Computed volume per atom and formation energy of crystals that contain arsenic

Here 19 crystals that contain arsenic are listed with volume per atom and formation energy. These values were calculated in SevenNet with SevenNet-0. Unlike the other columns, the mean atomic mass follows directly from the formula.

```
crystal	structure	volume per atom (Å³)	mean atomic mass (u)	formation energy (eV/atom)
LiScAs2O7	C2	13.00	29	-1.971
Ca4As2O	I4/mmm	23.08	47	-1.737
GaAsO4	P3_121	14.60	35	-1.515
Al4AsN3	P-43m	13.52	28	-0.775
NbVAsP	Imm2	16.23	62	-0.652
NaMgAs	P4/nmm	23.42	41	-0.646
CaFe2As2	I4/mmm	16.74	60	-0.576
Mg3AsP	Cmme	23.07	36	-0.519
Ga2AsP	Ima2	22.17	61	-0.389
Nb6AsC5	P-31m	12.65	58	-0.327
In4CdAs4S	R3m	29.02	90	-0.304
Al3Ga2BAs6	P31m	21.79	57	-0.298
Ga5SbAs4	R3m	24.90	77	-0.291
GaIn3AsP3	Cm	25.59	73	-0.247
Ga3InSb2As2	Cmm2	28.29	90	-0.204
NaPbAs	P4_2/mmc	31.94	102	-0.093
Al4B4Sb2As5P	P1	19.03	50	-0.035
Mn3Cu3Sb2As	P3m1	18.15	75	0.086
Ru3As	Pm-3n	14.13	95	0.204
```

The formation energy is highest for Ru3As (0.204 eV/atom). It is lowest for LiScAs2O7 (-1.971 eV/atom). The formation energy and the mean atomic mass tend to rise together in this table. The tendency fails for Al4B4Sb2As5P and In4CdAs4S. The formation energy is -0.035 eV/atom for Al4B4Sb2As5P and -0.304 eV/atom for In4CdAs4S. The mean atomic mass is 50 u for Al4B4Sb2As5P and 90 u for In4CdAs4S, so that of Al4B4Sb2As5P is lower. Another departure from the tendency involves Al3Ga2BAs6 and NbVAsP. Of the two, Al3Ga2BAs6 has the higher formation energy (-0.298 eV/atom versus -0.652 eV/atom). Its mean atomic mass is lower, however, with 57 u versus 62 u for NbVAsP. The mean formation energy is -1.741 eV/atom for crystals that contain oxygen. There are 3 of them. The remaining crystals average -0.317 eV/atom. These results say nothing about whether each crystal can be synthesized. Some of the crystals exist only on paper.